Results for crystals of space group Pm that contain selenium: band gap and lattice parameter b

Calculations with r2SCAN in GPAW have given us the band gap and lattice parameter b of 10 crystals of space group Pm that contain selenium, which are set out in the table below. The mean atomic mass in the table is not a result of the calculations but follows directly from the formula.

```
crystal      band gap (eV)  b (Å)  mean atomic mass (u)
Hg4SeS3               0.00  4.247                 122.2
ZnCd2HgSe4            0.68  4.247                 100.8
TaNbSe5               0.00  4.988                  95.5
MgZnCdHgSe4           1.08  4.215                  89.8
ZnCd3Se4              1.14  4.232                  89.8
Ge6Sn2TeSe7           0.39  4.024                  84.6
Zn8Te3Se2S3           1.44  4.055                  72.5
ZnCdSeS               1.40  4.043                  72.2
Nb2Mo2Se3S3           0.00  3.347                  71.1
Nb2Mo2SeS5            0.00  3.304                  61.7
```

The lattice parameter b ranges from 3.304 Å for Nb2Mo2SeS5 up to 4.988 Å for TaNbSe5. The table suggests that a larger lattice parameter b goes, more often than not, with a higher mean atomic mass. This tendency does not hold everywhere. TaNbSe5 has a larger lattice parameter b than Hg4SeS3 (4.988 Å against 4.247 Å), yet its mean atomic mass of 95.5 u is lower than the 122.2 u of Hg4SeS3.